The following table gives the degree of spin polarisation near the Fermi level, elastic constant C12 and net spin moment per atom for 9 crystals of the CsCl type. Every entry is the result of a PBE calculation performed with VASP 6.6.1.

```
crystal  degree of spin polarisation (%)  C12 (GPa)  net moment per atom (μB)
CoSi                                  58        209                      0.30
HfMn                                  75         96                      0.36
CoGe                                  33        123                      0.42
MnRu                                  67        168                      1.54
MnFe                                  51        195                      1.56
FePd                                  83        177                      1.71
FePt                                  80        229                      1.72
MnCo                                  83        146                      2.02
FeRh                                  80        165                      2.11
```

The elastic constant C12 gives little indication of the net spin moment per atom here. The two do not appear to be related in any clear way. If I take only the 4 crystals that contain iron, the mean elastic constant C12 comes to 192 GPa. The remaining crystals give a mean of 148 GPa.